Defect formation energy, outward shift of the neighbours and maximum shift of a host atom of tantalum vacancies

Calculations with PBE, run in the unnamed plane-wave code, provide the defect formation energy, outward shift of the neighbours and maximum shift of a host atom of the 11 tantalum vacancies listed below.

```
crystal     crystal structure                                                                  defect  defect formation energy (eV)  mean outward shift of neighbours (Å)  max. shift of a host atom (Å)
Ta2O2F3                  C2/c                                            Ta vacancy, cell of 27 atoms                        -0.079                                 0.184                           0.52
TaWN2                    Imm2                                            Ta vacancy, cell of 31 atoms                         0.285                                 0.057                           0.12
Ti3TaSi4                 Pmmm                                            Ta vacancy, cell of 31 atoms                         1.257                                -0.066                           0.09
TaNbN2                   Amm2   Ta vacancy, +3% biaxial strain in the (11-20) plane, cell of 31 atoms                         1.900                                 0.104                           0.15
TaTeS                   F-43m                                            Ta vacancy, cell of 23 atoms                         2.110                                 0.006                           0.54
TaNb3C3                   R3m  Ta vacancy, +1.5% biaxial strain in the (0001) plane, cell of 27 atoms                         4.257                                -0.002                           0.12
HfTa2Mo2C5               C2/m                                            Ta vacancy, cell of 29 atoms                         4.458                                 0.041                           0.16
TaSnS2               P6_3/mmc                                            Ta vacancy, cell of 31 atoms                         4.460                                -0.008                           0.13
TaWSe4                      –                                     Ta vacancy, sheet, cell of 35 atoms                         5.229                                 0.060                           0.16
TiTaC2                 P4/mmm                                            Ta vacancy, cell of 31 atoms                         6.431                                 0.043                           0.06
TaNbO5                 P2_1/m                                            Ta vacancy, cell of 27 atoms                        13.276                                -0.108                           1.26
```

The maximum shift of a host atom ranges from 0.06 Å for the Ta vacancy in TiTaC2 to 1.26 Å for the Ta vacancy in TaNbO5. The defect formation energy and the maximum shift of a host atom show no evident connection across these crystals.